### Crystals of space group P4/mmm compared by elastic constant C33, minimum optical phonon frequency and bulk modulus

The elastic constant C33, minimum optical phonon frequency and bulk modulus listed here for 10 crystals of space group P4/mmm are calculated values (PBEsol, VASP).

```
crystal,C33 (GPa),min. optical phonon at Γ (cm⁻¹),bulk modulus (GPa)
HfTiN2,642.87,207.76,290.69
TaNbB2,602.77,183.98,259.03
Al3RhIr2,366.15,94.94,236.62
FeAuPt2,304.76,98.44,228.77
Al5RhW2,272.32,82.19,173.04
YScAs2,205.26,97.30,85.97
CaYSbS,138.58,38.33,60.21
Cd3SnSe4,129.87,33.23,66.64
CdHgS2,123.81,49.95,83.20
Cs2YAgCl6,21.88,19.84,21.96
```

Sorting by elastic constant C33 roughly sorts by bulk modulus as well, with higher bulk moduli mostly among crystals of higher elastic constant C33. The tendency fails for CaYSbS compared with CdHgS2. Its elastic constant C33 is higher (138.58 GPa against 123.81 GPa), but its bulk modulus is lower (60.21 GPa against 83.20 GPa).